Calculated maximum gap near the Fermi level and substitution energy of point defects in crystals that contain arsenic

For 10 point defects in crystals that contain arsenic, the table lists maximum gap near the Fermi level and substitution energy as calculated at the PBEsol level in SIESTA 5.4.2.

<table>
<tr><th>crystal</th><th>crystal structure</th><th>defect</th><th>max. gap near the Fermi level (eV)</th><th>substitution energy (eV)</th></tr>
<tr><td>Ga4As2PN</td><td>I-4</td><td>C-doped, cell of 32 atoms</td><td>0.51</td><td>2.446</td></tr>
<tr><td>AlGa2As3</td><td>P3m1</td><td>Ge-doped, cell of 24 atoms</td><td>0.55</td><td>1.589</td></tr>
<tr><td>Ga5As4P</td><td>R3m</td><td>Sn-doped, cell of 30 atoms</td><td>0.20</td><td>1.519</td></tr>
<tr><td>AlGa2Sb2As</td><td>Imm2</td><td>Sn-doped, cell of 30 atoms</td><td>0.32</td><td>1.154</td></tr>
<tr><td>Ga5AsP4</td><td>Cm</td><td>Mg-doped, cell of 30 atoms</td><td>1.42</td><td>0.691</td></tr>
<tr><td>Al2AsP</td><td>R3m</td><td>Se-doped, cell of 28 atoms</td><td>1.28</td><td>0.489</td></tr>
<tr><td>Rb2Ca2SbAs</td><td>P4mm</td><td>Ba-doped, +1.5% biaxial strain in the (001) plane, cell of 24 atoms</td><td>1.30</td><td>0.412</td></tr>
<tr><td>Al6Sb5As</td><td>Pm</td><td>Te-doped, cell of 24 atoms</td><td>0.80</td><td>0.388</td></tr>
<tr><td>Li3AsO4</td><td>Pmn2_1</td><td>F-doped, cell of 32 atoms</td><td>2.04</td><td>−0.072</td></tr>
<tr><td>CdAs2O6</td><td>P-31m</td><td>Mo-doped, cell of 27 atoms</td><td>1.76</td><td>−2.465</td></tr>
</table>

C-doped Ga4As2PN has the highest substitution energy in the table, at 2.446 eV, and Mo-doped CdAs2O6 the lowest, at −2.465 eV. On the whole, the substitution energy falls as the maximum gap near the Fermi level rises, though not for every pair.

The tendency does not hold for Mg-doped Ga5AsP4 and Te-doped Al6Sb5As. Although Mg-doped Ga5AsP4 has the larger maximum gap near the Fermi level, 1.42 eV compared with 0.80 eV, its substitution energy of 0.691 eV is higher than the 0.388 eV of Te-doped Al6Sb5As. Averaged over the 5 crystals that contain gallium, the substitution energy is 1.480 eV. For the rest it is −0.250 eV.

The defects are neutral, and their energies are for atoms exchanged with the pure elements.